For 9 crystals that contain hydrogen I computed the band gaps with LAK in VASP, and the results are collected in the table below. The geometries used here come from an earlier relaxation with PBE+D3(BJ). The mean atomic mass column comes straight from the chemical formula rather than from the calculations.

| crystal | band gap (eV) | mean atomic mass (u) |
|---|---|---|
| LiGaH4O4 (P2/m) | 4.071 | 14 |
| GaAgH4O4 (P2/m) | 1.449 | 25 |
| ZrV2H2O6 (P-3m1) | 3.063 | 26 |
| AgSbH4O4 (P2/m) | 1.095 | 30 |
| TaNbH2O6 (R3) | 3.194 | 37 |
| AgBiH4O4 (P2/m) | 1.448 | 38 |
| TaNbH2S6 (R3) | 0.000 | 47 |
| Ba2SnPbH8 (P4mm) | 0.481 | 51 |
| TaNbH2Se6 (R3) | 0.000 | 75 |

The mean atomic mass and the band gap broadly run against each other here: where the first is higher, the second is usually smaller. One pair that goes against the trend is TaNbH2O6 and GaAgH4O4. The mean atomic mass is 37 u for TaNbH2O6 and 25 u for GaAgH4O4, while the band gap is 3.194 eV and 1.449 eV, so the band gap of TaNbH2O6 is larger despite its higher mean atomic mass.